Listed below are the formation energy and density of 16 crystals of four elements, as calculated with PBE using VASP.

```
crystal,formation energy (eV/atom),density (g/cm³)
Si7Ge2Sn2C (Cm),0.260,3.9
GaInTeSe (P2/m),-0.295,6.1
ZrTiSi2O8 (I-4),-2.882,4.7
Al8CoNiIr2 (C222),-0.535,6.5
Sr2NbBiSe6 (P4/mmm),-0.798,5.2
Mg3Cd3Sn2O8 (Pmm2),-1.505,6.1
Sr2ZrTiO6 (P4/mbm),-3.226,5.2
Zr3GeSnC3 (R3m),0.113,5.8
PdPt3Si2Ge2 (Pm),-0.536,11.5
BaPbPI (Pmm2),-0.689,4.3
Sr4Zr3TiO12 (Im-3m),-3.234,5.1
AlGaSnO5 (P2/m),-2.115,5.2
Hf2TaNiSi4 (Pm),-0.502,9.4
Ba4SnPb3S8 (P1),-1.332,5.1
TaPb2SbO6 (Fm-3m),-1.638,8.8
Ba4Ti3SnO12 (R3m),-2.870,6.0
```

For the crystals in the table, the density gives no clear indication of the formation energy. For Sr2ZrTiO6 and Ba4SnPb3S8, nearly identical densities (5.2 g/cm³ vs 5.1 g/cm³) are accompanied by distinctly different formation energies (−3.226 eV/atom vs −1.332 eV/atom).